Calculations with PBE in the unnamed plane-wave code give the bulk moduli of 15 crystals of two elements. The table collects the results. One column differs in kind. The mean atomic mass follows from the formula and is not a calculated result.

| crystal | structure | bulk modulus (GPa) | mean atomic mass (u) |
|---|---|---|---|
| LaBi | Fm-3m | 47 | 174 |
| AuZn | CsCl type | 117 | 131 |
| NbPd | R-3m | 177 | 100 |
| TaN | Fm-3m | 331 | 97 |
| TaC | rock salt | 324 | 96 |
| CoSb | NiAs type | 133 | 90 |
| NiAs | NiAs type | 133 | 67 |
| CoGa | CsCl type | 177 | 64 |
| NbP | I4_1md | 187 | 62 |
| CoAl | CsCl type | 180 | 43 |
| NiAl | CsCl type | 159 | 43 |
| NiSi2 | fluorite | 146 | 38 |
| Ga2O3 | corundum | 199 | 37 |
| SiO2 | C2/c | 86 | 20 |
| Be2C | antifluorite | 202 | 10 |

In this table, the mean atomic mass and the bulk modulus show no clear relation. The bulk modulus spans a range from 47 GPa for LaBi to 331 GPa for TaN.